### Calculated shear modulus and density of crystals of space group P3m1

This table gathers calculated values of the shear modulus and density for 15 crystals of space group P3m1. All of them come from PBEsol calculations run in GPAW.

```
crystal,shear modulus (GPa),density (g/cm³)
LaLuO3,30.98,8.40
Hg2SeS,14.37,7.79
Ag2PbAsI,13.68,7.76
InAuTe2,10.91,7.19
CdHg2Te2S,13.84,7.11
ScInO3,41.60,5.93
MgZnHgTe3,14.98,5.86
B2SbAs,104.21,5.80
Cd2TeS,13.93,5.50
In3SbAsP,24.60,5.44
MgCdHgS3,16.79,4.95
Zn4TeS3,30.22,4.75
CuAsS2,38.56,4.73
Ga2CS,54.82,4.69
MgMnTe2,10.70,4.36
```

The highest shear modulus in this set belongs to B2SbAs (104.21 GPa), and the lowest shear modulus belongs to MgMnTe2 (10.70 GPa). No clear connection between the density and the shear modulus can be seen in these results.